The volume per atom, band gap and formation energy of 13 crystals that contain zinc were calculated with PBEsol in GPAW, and the results are collected in the following table.

```
crystal             volume per atom (Å³)  band gap (eV)  formation energy (eV/atom)
ZnNiCuAu (F-43m)                  13.151           0.00                       −0.07
MgZnAl4O8 (F-43m)                  9.563           4.37                       −2.85
ZnCu2 (Cmcm)                      12.051           0.00                       −0.09
Ca2ZnO3 (P-6m2)                   14.622           1.47                       −2.34
SrZn5 (P6/mmm)                    17.729           0.00                       −0.20
ZnPbSe2 (I4/mcm)                  22.662           0.00                       −0.47
ZnAg (CsCl type)                  15.114           0.00                       −0.07
ZnCdNCl (R3m)                     17.813           0.00                       −0.18
ZnCd2F6 (Immm)                    12.079           2.95                       −2.14
CaZnHgTe3 (P3m1)                  34.507           0.46                       −0.57
Zn4TeS3 (Cm)                      21.233           0.86                       −0.66
Li4ZnCdCl8 (F-43m)                20.199           3.88                       −1.56
Zn5TeSeS3 (C222_1)                21.368           1.31                       −0.68
```

The volume per atom shows no systematic dependence on the band gap for these crystals. With 34.507 Å³, CaZnHgTe3 has the largest volume per atom of all entries, whereas the volume per atom of MgZnAl4O8, 9.563 Å³, is the smallest. Averaged over the 3 crystals that contain tellurium, the volume per atom is 25.703 Å³. For the remaining crystals the mean is 15.498 Å³. It is usual for PBEsol to give band gaps smaller than those measured.